# Maximum shift of a host atom and gap between filled and empty levels of point defects in crystals that contain scandium

VASP 6.6.1 was used with PBE+D3(BJ) to calculate maximum shift of a host atom and gap between filled and empty levels. The calculations cover 6 point defects in crystals that contain scandium. The table below gives the results.

| crystal | crystal structure | defect | max. shift of a host atom (Å) | gap between filled and empty levels (eV) |
|---|---|---|---|---|
| ScSbTe2Se | R3m | Te interstitial, cell of 36 atoms | 1.383 | 0.445 |
| Sc2Sb4Te3Se6 | Cm | Sc vacancy (next to 6 Se), cell of 29 atoms | 0.577 | 0.000 |
| ScSb3Te4Se2 | R3m | Te vacancy (site 3 of 4), cell of 29 atoms | 0.386 | 0.190 |
| ScBi2SbTe6 | R3m | Bi interstitial, cell of 31 atoms | 0.343 | 0.000 |
| ScSb3Te2Se4 | R3m | Sb vacancy (site 2 of 3), cell of 29 atoms | 0.263 | 0.000 |
| ScSb3Te6 | R3m | Te vacancy (site 4 of 6), cell of 29 atoms | 0.222 | 0.283 |

No clear tendency links the gap between filled and empty levels to the maximum shift of a host atom in these data.